# Longitudinal speed of sound, transverse speed of sound, Poisson's ratio and minimum optical phonon frequency across crystals that contain cadmium

Calculations with PBE in the unnamed code supplied the longitudinal speed of sound, transverse speed of sound, Poisson's ratio and minimum optical phonon frequency for the 18 crystals that contain cadmium listed here.

<table>
<tr><th>crystal</th><th>longitudinal speed of sound (km/s)</th><th>transverse speed of sound (km/s)</th><th>Poisson's ratio</th><th>min. optical phonon at Γ (cm⁻¹)</th></tr>
<tr><td>InCd3 (Cu3Au type)</td><td>2.351</td><td>0.745</td><td>0.444</td><td>51.80</td></tr>
<tr><td>CdCu3SeS3 (Amm2)</td><td>4.195</td><td>1.708</td><td>0.401</td><td>40.28</td></tr>
<tr><td>Cd2Bi2O7 (C2/m)</td><td>3.560</td><td>1.634</td><td>0.366</td><td>-92.91</td></tr>
<tr><td>Mg2ZnCdO4 (Amm2)</td><td>5.737</td><td>2.638</td><td>0.366</td><td>53.98</td></tr>
<tr><td>Mg2ZnCdO4 (Cm)</td><td>5.898</td><td>2.808</td><td>0.353</td><td>78.13</td></tr>
<tr><td>Cd2HgSe2S (I-4m2)</td><td>3.358</td><td>1.600</td><td>0.353</td><td>25.82</td></tr>
<tr><td>ZnCd5SeS5 (P3m1)</td><td>4.049</td><td>1.954</td><td>0.348</td><td>25.68</td></tr>
<tr><td>Cd6Te2SeS3 (P31m)</td><td>3.519</td><td>1.698</td><td>0.348</td><td>34.95</td></tr>
<tr><td>CdCO3 (R-3c)</td><td>5.255</td><td>2.583</td><td>0.341</td><td>94.53</td></tr>
<tr><td>ZnCd2HgSe4 (Cm)</td><td>3.408</td><td>1.683</td><td>0.339</td><td>24.58</td></tr>
<tr><td>CaCdPF (P4/nmm)</td><td>4.391</td><td>2.236</td><td>0.325</td><td>50.25</td></tr>
<tr><td>MgZnCdTe3 (P3m1)</td><td>3.411</td><td>1.751</td><td>0.321</td><td>28.97</td></tr>
<tr><td>Zn3Cd2Te3Se2 (R3m)</td><td>3.542</td><td>1.853</td><td>0.311</td><td>25.49</td></tr>
<tr><td>MgZn2CdTe4 (P-4m2)</td><td>3.485</td><td>1.825</td><td>0.311</td><td>36.36</td></tr>
<tr><td>Cd2SnSe3 (P-3m1)</td><td>3.725</td><td>1.959</td><td>0.309</td><td>41.60</td></tr>
<tr><td>Na2CdSi (F-43m)</td><td>3.786</td><td>2.012</td><td>0.303</td><td>125.76</td></tr>
<tr><td>Ti2CdPb (Pmmm)</td><td>4.103</td><td>2.228</td><td>0.291</td><td>66.28</td></tr>
<tr><td>ZnCdAs4 (F222)</td><td>3.588</td><td>2.023</td><td>0.267</td><td>43.87</td></tr>
</table>

Read row by row, the table suggests that the minimum optical phonon frequency mostly follows the transverse speed of sound upward. The tendency does not hold everywhere. For ZnCd5SeS5, the transverse speed of sound is 1.954 km/s, above the 0.745 km/s of InCd3, but the minimum optical phonon frequency of ZnCd5SeS5, 25.68 cm⁻¹, is lower than that of InCd3, 51.80 cm⁻¹. The spread in minimum optical phonon frequency is bounded by Cd2Bi2O7, at -92.91 cm⁻¹, and Na2CdSi, at 125.76 cm⁻¹. The phonon frequencies in the table follow the usual convention, in which an imaginary frequency is written as a negative number. Any such value signals that the structure cannot remain stable in this form.